**Results for films with (10-10) faces: net spin moment per atom, mean nearest-neighbour distance, density of states near the Fermi level and work function**

The values in this table were calculated, not taken from elsewhere: net spin moment per atom, mean nearest-neighbour distance, density of states near the Fermi level and work function for 7 films with (10-10) faces, from PBE runs in VASP 6.6.1.

```
crystal         crystal structure                    film  net moment per atom (μB)  mean nearest-neighbour distance (Å)  DOS within 0.2 eV of the Fermi level (states/eV per atom)  work function (eV)
ZnCo(10-10)             NiAs type                   4.5 Å                       0.7                                 2.41                                                      0.959                4.55
Ni(10-10)                     hcp                   6.5 Å                       0.7                                 2.42                                                      2.013                4.96
Co(10-10)                P6_3/mmc                   6.5 Å                       1.7                                 2.44                                                      1.123                4.82
FeNi(10-10)                  R-3m                   5.8 Å                       1.8                                 2.45                                                      1.171                4.55
Mn3Bi2P(10-10)                  –  11 Å, P at the surface                       1.8                                 2.71                                                      0.500                4.58
MnTe(10-10)             NiAs type                   3.7 Å                       2.1                                 2.83                                                      0.719                4.53
CrGeTe2(10-10)              P-3m1                   3.6 Å                       1.0                                 2.83                                                      0.526                4.78
```

There was a general tendency for a larger net spin moment per atom to go with a larger mean nearest-neighbour distance. This did not hold for FeNi(10-10) compared with CrGeTe2(10-10). With a larger net spin moment per atom of 1.8 μB against 1.0 μB, FeNi(10-10) still had a smaller mean nearest-neighbour distance, 2.45 Å against 2.83 Å.